### Computed formation energy, density of states near the Fermi level and density for crystals that contain iridium

For 7 crystals that contain iridium, the formation energy, density of states near the Fermi level and density were calculated with r2SCAN using VASP 6.6.1. The results are tabulated below.

```
crystal     structure  formation energy (eV/atom)  DOS within 0.2 eV of the Fermi level (states/eV per atom)  density (g/cm³)
LaIr5          P6/mmm                      −0.327                                                        1.2            17.03
TaIr2Mo5        P-4m2                      −0.186                                                        1.0            13.85
AuIr        CsCl type                       0.638                                                        0.9            20.24
Ta2NbIr       Heusler                      −0.447                                                        0.4            16.08
LiIn2Ir       Heusler                      −0.425                                                        0.3            10.44
Al3Cu3Ir2        P3m1                      −0.414                                                        0.3             9.52
PdPtIr2Si4         Pm                      −0.729                                                        0.2            11.34
```

Of the crystals in the table, LaIr5 had the highest density of states near the Fermi level (1.2 states/eV per atom) and PdPtIr2Si4 the lowest density of states near the Fermi level (0.2 states/eV per atom). A higher density of states near the Fermi level tended to go with a higher formation energy in this table. One case ran the other way: LaIr5, with the higher density of states near the Fermi level (1.2 states/eV per atom against 0.9 states/eV per atom for AuIr), had a formation energy of −0.327 eV/atom, lower than the 0.638 eV/atom of AuIr.